# The defect formation energy and outward shift of the neighbours of point defects in crystals that contain tellurium

For 18 point defects in crystals that contain tellurium we have calculated the defect formation energy and outward shift of the neighbours with PET-OMAD-S+D3(BJ), using UPET, and the results are collected in the following table.

| crystal | crystal structure | defect | defect formation energy (eV) | mean outward shift of neighbours (Å) |
|---|---|---|---|---|
| W4Te3Se5 | P3m1 | Se-on-W antisite (site 2 of 4), cell of 36 atoms | 3.20 | 0.1 |
| MoTeSe | P-6m2 | Se-on-Mo antisite (next to 6 Se), cell of 24 atoms | 4.05 | 0.1 |
| SnBiSbTe4 | – | Bi-on-Sb antisite, sheet, cell of 28 atoms | −0.28 | 0.1 |
| Bi6TeSe5 | P3m1 | Se-on-Bi antisite (site 1 of 6), cell of 36 atoms | −0.35 | 0.0 |
| BiSb3Te4S2 | R3m | Bi-on-Te antisite (site 3 of 4), cell of 30 atoms | 0.83 | 0.0 |
| W2Mo2TeSe7 | P3m1 | Se vacancy (site 5 of 7), cell of 35 atoms | 3.50 | 0.0 |
| W4TeSe7 | Cm | W vacancy (site 4 of 4), cell of 23 atoms | 3.44 | −0.1 |
| Sb4Te3S3 | R3m | S-on-Te antisite (site 2 of 3), cell of 30 atoms | −0.30 | −0.1 |
| Bi3Te2Se | P3m1 | Se-on-Te antisite (site 4 of 4), cell of 36 atoms | −0.26 | −0.1 |
| Sb4Te3Se3 | Cm | Sb vacancy (site 3 of 4), cell of 29 atoms | 1.24 | −0.1 |
| Sb2As2Te3Se3 | R3m | Sb vacancy (site 1 of 2), cell of 29 atoms | 1.47 | −0.1 |
| Cd2TeS | P-4m2 | S-on-Te antisite, cell of 32 atoms | −0.79 | −0.2 |
| Zn5Te2S3 | C2 | Zn vacancy (site 3 of 3), cell of 39 atoms | 2.26 | −0.2 |
| BiSb3Te5Se | – | Te vacancy (site 2 of 5), sheet, cell of 19 atoms | 1.73 | −0.3 |
| In4TeSeS2 | P3m1 | Te vacancy, −1.5% biaxial strain in the (0001) plane, cell of 31 atoms | 1.24 | −0.4 |
| Al2TeSe | R3m | Te vacancy, cell of 27 atoms | 1.76 | −0.5 |
| Zn3Te2S | P3m1 | Te vacancy (site 2 of 4), cell of 35 atoms | 2.88 | −0.5 |
| CdTe | wurtzite | Te vacancy, cell of 35 atoms | 2.42 | −0.5 |

The highest defect formation energy in the table belongs to the Se-on-Mo antisite in MoTeSe (4.05 eV), the lowest to the S-on-Te antisite in Cd2TeS (−0.79 eV). In this set of crystals, knowing the defect formation energy tells us little about the outward shift of the neighbours. The two show no clear connection. If we separate the 3 crystals that contain tungsten from the rest, the mean defect formation energy is 3.38 eV in the first group and 1.19 eV in the second.

The defects are neutral, and their energies are for atoms exchanged with the pure elements.